Calculations with PBE in the unnamed code were carried out for 15 crystals with the wurtzite structure, and the resulting lattice parameter c, elastic constant C13, elastic constant C11 and elastic constant C12 are tabulated below.

```
crystal  c (Å)  C13 (GPa)  C11 (GPa)  C12 (GPa)
InSb     7.699      18.51         64         27
ZnTe     7.172      21.94         75         31
AlSb     7.227      22.91         91         33
MgTe     7.500      23.03         51         28
BP       5.305      23.61        402         57
SiGe     6.511      23.63        157         39
GaP      6.395      30.16        150         47
InP      6.903      30.77        104         42
BN       4.225      57.92        923        129
InN      5.788      75.86        200         93
GaN      5.243      80.15        324        113
AlN      5.018      97.30        373        127
TaN      6.103     203.75        317        168
WC       5.998     218.20        337        180
WN       6.444     239.31        353        240
```

Where the elastic constant C11 is higher, the lattice parameter c is usually smaller. An exception is WN: its elastic constant C11 is higher than that of InN (353 GPa against 200 GPa), yet its lattice parameter c is larger (6.444 Å against 5.788 Å).